### Computed Fermi velocity and lattice parameter a for crystals of the CsCl type that contain aluminium

Listed here are 7 crystals of the CsCl type that contain aluminium with their Fermi velocity and lattice parameter a, calculated with LDA in GPAW 26.7.0.

```json
[
  {"crystal": "ScAl", "mean Fermi velocity (×10⁵ m/s)": 4.373, "a (Å)": 3.3072},
  {"crystal": "TaAl", "mean Fermi velocity (×10⁵ m/s)": 4.424, "a (Å)": 3.1705},
  {"crystal": "AlAg", "mean Fermi velocity (×10⁵ m/s)": 7.784, "a (Å)": 3.1567},
  {"crystal": "ZnAl", "mean Fermi velocity (×10⁵ m/s)": 16.687, "a (Å)": 3.1093},
  {"crystal": "AlRu", "mean Fermi velocity (×10⁵ m/s)": 5.724, "a (Å)": 2.9560},
  {"crystal": "AlCu", "mean Fermi velocity (×10⁵ m/s)": 9.003, "a (Å)": 2.9260},
  {"crystal": "AlCo", "mean Fermi velocity (×10⁵ m/s)": 3.339, "a (Å)": 2.8000}
]
```

No clear relation between the Fermi velocity and the lattice parameter a is apparent in these data. Of all entries, ScAl has the largest lattice parameter a (3.3072 Å). AlCo has the smallest (2.8000 Å).